Below are 13 crystals of space group P3m1 that contain carbon with their elastic constant C33 and lattice parameter a. The values come from calculations with PBEsol, run in GPAW 26.7.0.

```
crystal,C33 (GPa),a (Å)
HfWC,475.05,3.096
Si3PbC4,452.19,3.226
NbWSiC,458.92,2.970
TiSi3C4,409.76,3.140
Si2PbC3,407.95,3.284
Ge7C,197.86,3.830
WMoC,527.69,3.031
WSiC2,494.13,3.090
Si2GeC3,508.02,3.136
Ge2PbC3,352.47,3.391
HfMo2SiC4,264.68,3.365
Si3SnC4,473.75,3.199
VSiC2,371.14,3.111
```

At 3.830 Å, the lattice parameter a of Ge7C is the largest here. The lattice parameter a of NbWSiC, 2.970 Å, is the smallest. The elastic constant C33 and the lattice parameter a tend to run opposite. A higher elastic constant C33 usually comes with a smaller lattice parameter a.

Not every pair fits. For Si2GeC3 the elastic constant C33 is 508.02 GPa, for NbWSiC it is 458.92 GPa, so Si2GeC3 has the higher elastic constant C33. Its lattice parameter a, 3.136 Å, is still larger than that of NbWSiC, 2.970 Å. The mean lattice parameter a is 3.452 Å for the 3 crystals that contain germanium and 3.151 Å for the rest.